Calculations with r2SCAN+D4 in the unnamed plane-wave code supplied the density, formation energy and volume per atom shown here for 9 crystals that contain gallium. Only the formula is needed for the mean atomic mass, so it is not a result of the calculations.

| crystal | structure | density (g/cm³) | mean atomic mass (u) | formation energy (eV/atom) | volume per atom (Å³) |
|---|---|---|---|---|---|
| GaInSe2 | P6_3mc | 5.2 | 86 | −0.645 | 27.21 |
| AlGaTeS2 | Cc | 3.8 | 58 | −0.903 | 25.35 |
| Ga3InSe2S2 | P3m1 | 4.6 | 68 | −0.721 | 24.38 |
| Be2GaCuS4 | I-42m | 3.6 | 35 | −1.015 | 16.24 |
| Ga6AsPN4 | P3m1 | 5.7 | 48 | −0.351 | 14.18 |
| NaGaO2 | P3m1 | 4.0 | 31 | −1.756 | 13.03 |
| AlGa4InN6 | R3 | 6.0 | 42 | −0.761 | 11.71 |
| GaN | wurtzite | 6.2 | 42 | −0.721 | 11.26 |
| Zn2AlGa2InO8 | C2/m | 6.0 | 39 | −2.180 | 10.59 |

Among all entries, GaN shows the highest density (6.2 g/cm³) and Be2GaCuS4 the lowest (3.6 g/cm³). Sorting by volume per atom shows a tendency: the larger the volume per atom, the lower the density, with some departures. For GaInSe2 (volume per atom 27.21 Å³, density 5.2 g/cm³) and Be2GaCuS4 (volume per atom 16.24 Å³, density 3.6 g/cm³), the tendency fails: the larger volume per atom belongs to GaInSe2, yet its density is higher. The higher density of GaInSe2 comes from its heavier atoms, 86 u on average against 35 u for Be2GaCuS4. Density is mean atomic mass over volume per atom, and the mass difference outweighs the larger volume per atom of GaInSe2.